**Calculated density, volume per atom and bulk modulus of crystals of three elements**

This table gives calculated values, not measured ones: the density, volume per atom and bulk modulus of 10 crystals of three elements, obtained with PBE in the unnamed code.

```
crystal          structure  density (g/cm³)  volume per atom (Å³)  bulk modulus (GPa)
BaSnO3    cubic perovskite             6.93                  14.6                 133
HfSiO4            I4_1/amd             6.76                  11.1                 210
In3SbTe2              Immm             6.61                  30.2                  43
LaAlO3    cubic perovskite             6.41                  11.1                 192
BaZrO3    cubic perovskite             6.08                  15.1                 150
CuInS2        chalcopyrite             4.61                  21.8                  65
ZnSnP2               I-42d             4.39                  23.2                  65
CsSnI3    cubic perovskite             4.26                  49.3                  15
LiGeN               P6_3mc             4.18                  12.4                  65
MgAl2O4             spinel             3.47                   9.7                 181
```

The highest bulk modulus belongs to HfSiO4 (210 GPa), the lowest to CsSnI3 (15 GPa). A larger volume per atom tends to go with a lower bulk modulus in this table. The tendency does not hold between BaZrO3 and LiGeN: the volume per atom is 15.1 Å³ for BaZrO3 and 12.4 Å³ for LiGeN, but the bulk modulus is 150 GPa for BaZrO3 and 65 GPa for LiGeN, so BaZrO3 has the higher bulk modulus. Among the 5 crystals that contain oxygen, the mean bulk modulus is 173 GPa, against 51 GPa for all other entries.